Calculated lattice parameter a, density and band gap of crystals of space group P6_3/mmc

Calculations with PBE+D3(BJ) in ABINIT 10.8.3 gave the lattice parameter a, density and band gap of 6 crystals of space group P6_3/mmc. The table shows the results. The mean atomic mass is not a calculated result. It follows from the formula.

<table>
<tr><th>crystal</th><th>mean atomic mass (u)</th><th>a (Å)</th><th>density (g/cm³)</th><th>band gap (eV)</th></tr>
<tr><td>GaTe</td><td>98.7</td><td>4.075</td><td>5.46</td><td>0.000</td></tr>
<tr><td>SnC</td><td>65.4</td><td>3.587</td><td>4.84</td><td>0.000</td></tr>
<tr><td>SnS2</td><td>60.9</td><td>3.597</td><td>4.62</td><td>0.000</td></tr>
<tr><td>GeC</td><td>42.3</td><td>3.229</td><td>3.97</td><td>0.998</td></tr>
<tr><td>SiC</td><td>20.0</td><td>3.086</td><td>2.10</td><td>1.015</td></tr>
<tr><td>GaS</td><td>50.9</td><td>3.592</td><td>3.92</td><td>1.553</td></tr>
</table>

The series SiC 1.015 eV, GeC 0.998 eV, SnC 0.000 eV changes one element down a group. Its band gap goes down at each step. Crystals with a larger band gap mostly have a lower density. An exception is GaS. Its band gap of 1.553 eV is larger than the 1.015 eV of SiC. Its density of 3.92 g/cm³ is higher than the 2.10 g/cm³ of SiC. The band gap of GeC (0.998 eV) is close to that of SiC (1.015 eV). The density is not. It is 3.97 g/cm³ for GeC and 2.10 g/cm³ for SiC.